# Density, formation energy and mean nearest-neighbour distance across crystals that contain aluminium

The table covers 7 crystals that contain aluminium. Each row gives the density, formation energy and mean nearest-neighbour distance as calculated with PET-OMat-S in UPET.

<table>
<tr><th>crystal</th><th>structure</th><th>density (g/cm³)</th><th>formation energy (eV/atom)</th><th>mean nearest-neighbour distance (Å)</th></tr>
<tr><td>Al2BN3</td><td>P3m1</td><td>3.2</td><td>-1.096</td><td>1.7282</td></tr>
<tr><td>AlIn3N4</td><td>P3m1</td><td>6.0</td><td>-0.251</td><td>2.0704</td></tr>
<tr><td>AlFeCo2</td><td>Cmmm</td><td>7.2</td><td>-0.337</td><td>2.4567</td></tr>
<tr><td>AlGa8InAs10</td><td>P-4</td><td>4.9</td><td>-0.331</td><td>2.4985</td></tr>
<tr><td>Al2Ni3Sb2</td><td>Cm</td><td>7.0</td><td>-0.328</td><td>2.4987</td></tr>
<tr><td>AlGa</td><td>R-3m</td><td>4.6</td><td>0.037</td><td>2.8641</td></tr>
<tr><td>TaAl</td><td>WC type</td><td>10.0</td><td>-0.173</td><td>2.8653</td></tr>
</table>

Al2BN3 sits at the low end with a formation energy of -1.096 eV/atom, and AlGa at the high end with 0.037 eV/atom. There is a tendency for the mean nearest-neighbour distance to be larger where the formation energy is higher. AlIn3N4 has a higher formation energy than AlGa8InAs10 (-0.251 eV/atom vs. -0.331 eV/atom), yet the mean nearest-neighbour distance of AlIn3N4 is smaller: 2.0704 Å vs. 2.4985 Å.